The table summarizes the mean nearest-neighbour distance, lattice parameter c and band gap computed for 8 crystals with the wurtzite structure, using the LDA method as implemented in SIESTA.

| crystal | mean nearest-neighbour distance (Å) | c (Å) | band gap (eV) |
|---|---|---|---|
| GePb | 2.722 | 7.3087 | 0.000 |
| CdSe | 2.612 | 6.9634 | 0.624 |
| CuI | 2.561 | 6.8799 | 1.665 |
| SiGe | 2.390 | 6.4282 | 0.438 |
| WN | 1.982 | 6.3841 | 0.000 |
| AlP | 2.358 | 6.3243 | 1.805 |
| WC | 1.970 | 5.9599 | 0.000 |
| AgH | 1.892 | 5.0118 | 0.658 |

- The upper end of the lattice parameter c range is occupied by GePb (7.3087 Å) and the lower end by AgH (5.0118 Å).
- As a general tendency, crystals whose mean nearest-neighbour distance is larger also have a larger lattice parameter c.
- One counterexample is found in AlP, whose mean nearest-neighbour distance is larger than that of WN (2.358 Å against 1.982 Å) while its lattice parameter c is smaller (6.3243 Å against 6.3841 Å).

Calculated with LDA, band gaps typically fall below the measured values.